# Change in volume per atom and distance to the site's neighbours computed for point defects in crystals that contain nitrogen

We calculate the change in volume per atom and distance to the site's neighbours of 8 point defects in crystals that contain nitrogen with r2SCAN in the unnamed code, and the following table reports the results.

| crystal | crystal structure | defect | change in volume (%) | mean distance to neighbours (Å) |
|---|---|---|---|---|
| Hf8CN4 | R-3m | S-doped, cell of 26 atoms | 2.91 | 2.4144 |
| NbMoN2 | P3m1 | Ta-doped, cell of 32 atoms | 0.02 | 2.2443 |
| BaHfN2 | P4/nmm | Ge-doped, cell of 32 atoms | 4.42 | 2.5612 |
| ZrHfN | Cmmm | O-doped, cell of 24 atoms | -0.03 | 2.2742 |
| InN | zinc blende | 6.25% Zr | 0.46 | 2.0863 |
| Co3CuN | Pm-3m | C-doped, cell of 40 atoms | 0.18 | 1.8609 |
| Hf3CN2 | Immm | P-doped, cell of 30 atoms | 2.91 | 2.4330 |
| Ga2AsN | R3m | Sn-doped, cell of 28 atoms | 6.21 | 2.5596 |

Among these crystals, Sn-doped Ga2AsN has the largest change in volume per atom, 6.21 %, and O-doped ZrHfN the smallest, -0.03 %. The distance to the site's neighbours and the change in volume per atom largely move together: where the distance to the site's neighbours is larger, the change in volume per atom is usually larger too. O-doped ZrHfN and InN with 6.25% Zr depart from the trend. With a distance to the site's neighbours of 2.2742 Å, O-doped ZrHfN exceeds InN with 6.25% Zr (2.0863 Å), yet the change in volume per atom of O-doped ZrHfN, -0.03 %, is smaller than that of InN with 6.25% Zr, 0.46 %.